Below are electron affinity, ionisation energy and minimum direct gap of 8 films that contain lithium, calculated with PBE+D3(BJ) using VASP 6.6.1. Relaxation was done separately, with PBEsol.

| crystal | crystal structure | film | electron affinity (eV) | ionisation energy (eV) | minimum direct gap (eV) |
|---|---|---|---|---|---|
| LiC(010) | Immm | 21.7 Å | 3.593 | 6.215 | 2.74 |
| Li2AlGaO4(010) | C2/m | 5.7 Å | 3.039 | 6.125 | 3.09 |
| LiCuS2(100) | Pnnm | 11.7 Å | 5.205 | 5.851 | 0.95 |
| Li3SbO4(100) | I4/mmm | 10.4 Å | 3.986 | 5.764 | 1.90 |
| NaLiAl2Se4(110) | C222_1 | 13.2 Å | 3.016 | 5.461 | 2.45 |
| Li2SnN2(11-20) | P-3m1 | 9.8 Å | 3.513 | 4.330 | 0.90 |
| KNaLi2Te2(110) | Pmma | 4.6 Å | 1.842 | 3.931 | 2.09 |
| Na3LiS4(11-20) | P-6m2 | 4.3 Å | 2.166 | 3.873 | 1.71 |

The electron affinity and the ionisation energy tend to move together: larger electron affinity, higher ionisation energy. LiCuS2(100) and LiC(010) go against this: LiCuS2(100) has the larger electron affinity (5.205 eV vs 3.593 eV), yet its ionisation energy is lower (5.851 eV vs 6.215 eV). Li2AlGaO4(010) and Li3SbO4(100) go against the trend too. The electron affinity is larger for Li3SbO4(100) (3.986 eV against 3.039 eV), but the ionisation energy of Li3SbO4(100) is lower (5.764 eV against 6.125 eV). Mean electron affinity: 2.341 eV for the 3 crystals that contain sodium, 3.867 eV for the others. LiCuS2(100) has the largest electron affinity (5.205 eV), KNaLi2Te2(110) the smallest (1.842 eV).